## Crystals of space group C2/c and their calculated effective electron masses

The effective electron masses given below for 8 crystals of space group C2/c come from calculations with r2SCAN in VASP 6.6.1. Each structure was first relaxed with PBE, and these calculations started from the result. Unlike the other columns, the mean atomic mass comes straight from the chemical formula and was not calculated.

| crystal | mean atomic mass (u) | electron mass (mₑ) |
|---|---|---|
| MgZnGe2O6 | 33 | 0.326 |
| MgSiO3 | 20 | 0.415 |
| CdNiSi2O6 | 32 | 0.421 |
| AlTlH4 | 39 | 0.428 |
| NaSbO2 | 44 | 0.450 |
| AuSbS2 | 96 | 0.537 |
| AgSbS2 | 73 | 0.606 |
| CuSbS2 | 62 | 0.647 |

The effective electron mass and the mean atomic mass broadly rise together: a larger effective electron mass usually comes with a higher mean atomic mass. CuSbS2 and AuSbS2 run against this tendency. Although the effective electron mass of CuSbS2 is larger, 0.647 mₑ as against 0.537 mₑ, its mean atomic mass (62 u) is lower than that of AuSbS2 (96 u). Along CuSbS2 0.647 mₑ, AgSbS2 0.606 mₑ, AuSbS2 0.537 mₑ, with only one element changing down its group, the effective electron mass goes down each time. Across the table, the effective electron mass ranges from 0.326 mₑ for MgZnGe2O6 to 0.647 mₑ for CuSbS2.